The table lists density and mean nearest-neighbour distance for 10 crystals that contain niobium. We compute every value with PET-OMat-S, running UPET 0.3.1.

| crystal | structure | density (g/cm³) | mean nearest-neighbour distance (Å) |
|---|---|---|---|
| NbCr3O8 | Pm | 4.4 | 1.937 |
| NbVO4 | I-4m2 | 4.5 | 2.015 |
| NbVO4 | Cmmm | 4.9 | 2.015 |
| LaNbO4 | P-4m2 | 6.3 | 2.179 |
| NbCrN2 | P4/mmm | 7.1 | 2.145 |
| NbW3Si7Ge | Cm | 8.9 | 2.636 |
| ZrTaNb2N4 | R-3m | 9.5 | 2.222 |
| TiTaNb2Co8 | P3m1 | 9.8 | 2.484 |
| Nb3Os | Pm-3n | 11.2 | 2.667 |
| Ta6NbC7 | Immm | 13.3 | 2.231 |

Of all these crystals, NbCr3O8 shows the smallest mean nearest-neighbour distance at 1.937 Å, while Nb3Os reaches 2.667 Å, the largest mean nearest-neighbour distance here. When the density goes up, the mean nearest-neighbour distance mostly goes up with it. Not every pair follows it. Ta6NbC7 has a density of 13.3 g/cm³ and NbW3Si7Ge one of 8.9 g/cm³, but the mean nearest-neighbour distance of Ta6NbC7 is 2.231 Å, which is smaller than the 2.636 Å of NbW3Si7Ge.